The following table gives ionisation energy, electron affinity and minimum direct gap for 9 sheets that contain arsenic. Each value is a calculated one. The method is LDA, and the program is GPAW 26.7.0. A separate relaxation with PBE+D3(BJ) gave the crystal structures used here.

| crystal | form | ionisation energy (eV) | electron affinity (eV) | minimum direct gap (eV) |
|---|---|---|---|---|
| AsPS3 | 4 layers | 5.526 | 3.93 | 1.926 |
| SbAsTe2S | single layer | 5.119 | 4.35 | 0.909 |
| BiAsN2F2 | 2 layers | 6.350 | 4.18 | 2.185 |
| SbAsTe2Se | 3 layers | 4.978 | 4.58 | 0.487 |
| Bi2SbAsTe5Se | single layer | 5.253 | 4.77 | 0.759 |
| Si3As2O9 | single layer | 6.761 | 1.47 | 5.296 |
| GeAsSe | single layer | 5.858 | 4.07 | 1.794 |
| As2O3 | 2 layers | 6.009 | 2.55 | 3.559 |
| As2Se3 | 3 layers | 5.267 | 4.33 | 1.030 |

In this table, the electron affinity of Bi2SbAsTe5Se is the largest, at 4.77 eV. That of Si3As2O9 is the smallest, at 1.47 eV. There is an inverse trend between the minimum direct gap and the electron affinity. Crystals with a larger minimum direct gap mostly show a smaller electron affinity. An exception is BiAsN2F2. Its minimum direct gap of 2.185 eV is larger than the 1.926 eV of AsPS3. Its electron affinity of 4.18 eV is larger than the 3.93 eV of AsPS3. The mean electron affinity is 4.57 eV for the 3 crystals that contain tellurium. It is 3.42 eV for the remaining ones.